Maximum atomic spin moment, gap between filled and empty levels, distance to the site's neighbours and change in volume per atom of point defects in crystals that contain oxygen

For 8 point defects in crystals that contain oxygen, the table gives the maximum atomic spin moment, gap between filled and empty levels, distance to the site's neighbours and change in volume per atom. These values come from calculations with r2SCAN+rVV10, carried out in the unnamed code.

\begin{tabular}{lrrrrrr}
\hline
crystal & crystal structure & defect & max. spin moment of an atom (μB) & gap between filled and empty levels (eV) & mean distance to neighbours (Å) & change in volume (\%) \\
\hline
BaTiO3 & Amm2 & As-doped, cell of 40 atoms & 0.40 & 0.32 & 2.37 & 5.39 \\
NiO & rock salt & 12.5\% Au & 1.70 & 0.00 & 2.30 & 5.14 \\
K2Al2Sb2O7 & P-3m1 & Pb-doped, cell of 26 atoms & 0.16 & 0.57 & 2.08 & 1.60 \\
TiNiO3 & R-3 & 25\% Fe & 3.48 & 0.32 & 2.08 & 0.81 \\
SrTiO3 & cubic perovskite & C-doped, cell of 40 atoms & 1.02 & 0.50 & 2.04 & 1.35 \\
Ta2O5 & Cmmm & Pd-doped, cell of 28 atoms & 0.28 & 0.00 & 1.96 & -0.67 \\
BaNiO2 & Cmcm & 12.5\% Al & 0.52 & 0.00 & 1.85 & 0.42 \\
MoO3 & Pnma & 25\% Mn & 0.85 & 0.14 & 1.73 & -2.44 \\
\hline
\end{tabular}

The distance to the site's neighbours and the change in volume per atom tend to move together. A larger distance to the site's neighbours usually comes with a larger change in volume per atom, but not in every case. TiNiO3 with 25% Fe does not fit this tendency: its distance to the site's neighbours is larger than that of C-doped SrTiO3 (2.08 Å against 2.04 Å), yet its change in volume per atom is smaller (0.81 % against 1.35 %). Among the crystals, 3 contain titanium. Their mean distance to the site's neighbours is 2.16 Å, whereas that of the others is 1.98 Å. The distance to the site's neighbours spans from 1.73 Å for MoO3 with 25% Mn up to 2.37 Å for As-doped BaTiO3.